Computed formation energy, density, band gap and mean nearest-neighbour distance for crystals that contain cadmium

Below are calculated values for 9 crystals that contain cadmium. The table gives the formation energy, density, band gap and mean nearest-neighbour distance, computed with PBE in VASP. Calculated with PBE, band gaps tend to fall below measured values. Measured volumes are usually slightly smaller than those from PBE. So the calculated densities are slightly too low.

| crystal | formation energy (eV/atom) | density (g/cm³) | band gap (eV) | mean nearest-neighbour distance (Å) |
|---|---|---|---|---|
| CaIn10Cd (P6/mmm) | 0.0281 | 6.0 | 0.000 | 3.24 |
| CdNiSb4 (P2_1/c) | −0.0073 | 7.3 | 0.000 | 2.63 |
| CdSn2Se3 (P-3m1) | −0.4423 | 6.1 | 0.000 | 2.96 |
| YMgCdAu (F-43m) | −0.5513 | 8.0 | 0.000 | 3.05 |
| ZnCd3S4 (Amm2) | −0.6579 | 4.5 | 1.125 | 2.46 |
| MgCd2S3 (I-4m2) | −0.8938 | 3.8 | 1.656 | 2.52 |
| Na2CdSe2O6 (R-3m) | −1.1986 | 4.0 | 3.461 | 1.92 |
| Cd3BrCl3F2 (Fmm2) | −1.3234 | 3.5 | 2.286 | 2.39 |
| ZnAl4CdO8 (C2/m) | −2.3641 | 4.7 | 2.421 | 1.89 |

- At the top of the range in formation energy is CaIn10Cd, with 0.0281 eV/atom. At the bottom is ZnAl4CdO8, with −2.3641 eV/atom.
- Crystals with a larger band gap mostly have a lower formation energy.
- Na2CdSe2O6 and Cd3BrCl3F2 go against this. Na2CdSe2O6 has a larger band gap (3.461 eV against 2.286 eV), yet its formation energy is higher (−1.1986 eV/atom against −1.3234 eV/atom).